Crystals of space group F-43m that contain oxygen: lattice parameter a and band gap

PBE calculations performed in CP2K provide the lattice parameter a and band gap of the 11 crystals of space group F-43m that contain oxygen collected here.

```
crystal     a (Å)  band gap (eV)
CaSO4       8.589           5.05
GeCO4       7.156           3.17
CaZrSnPbO6  8.270           3.00
KLaMgWO6    7.973           2.78
CaHfMoO6    7.940           1.26
BaNaHfBiO6  8.398           0.93
BaNaZrBiO6  8.458           0.90
BaNaTiBiO6  8.244           0.27
BaSrFeBiO6  8.357           0.00
TaZnSbO6    7.881           0.00
SrTiNbSnO6  8.036           0.00
```

For BaNaTiBiO6 0.27 eV, BaNaZrBiO6 0.90 eV, BaNaHfBiO6 0.93 eV, where only one element changes down a group, each step brings a rise in the band gap. No clear relation between band gap and lattice parameter a is apparent in this table. Among the entries, 3 crystals contain calcium. Their mean band gap is 3.10 eV, against 1.01 eV for the rest of the table.